For this part of the work we calculated the maximum atomic spin moment, ionisation energy, mean nearest-neighbour distance and electron affinity of 6 single layers, using PBE as implemented in GPAW, and the results are collected in the table below.

| crystal | max. spin moment of an atom (μB) | ionisation energy (eV) | mean nearest-neighbour distance (Å) | electron affinity (eV) |
|---|---|---|---|---|
| CrI2 | 3.456 | 4.76 | 2.75 | 4.30 |
| MnBr2 | 4.331 | 5.97 | 2.71 | 4.39 |
| CoNiBr4 | 2.413 | 6.06 | 2.56 | 5.59 |
| NiBr2 | 1.415 | 6.03 | 2.55 | 5.18 |
| MnF2 | 4.475 | 5.70 | 2.16 | 3.51 |
| Mn2CrO6 | 2.803 | 7.24 | 1.92 | 7.15 |

The ionisation energy ranges from 4.76 eV for CrI2 up to 7.24 eV for Mn2CrO6. On the whole, crystals with a larger electron affinity also tend to have a higher ionisation energy, although the trend is not without exceptions. Against this trend, CrI2 combines a larger electron affinity than MnF2 (4.30 eV versus 3.51 eV) with an ionisation energy that is lower (4.76 eV versus 5.70 eV). The mean ionisation energy of the 3 crystals that contain manganese is 6.30 eV. The crystals that remain have a mean ionisation energy of 5.62 eV.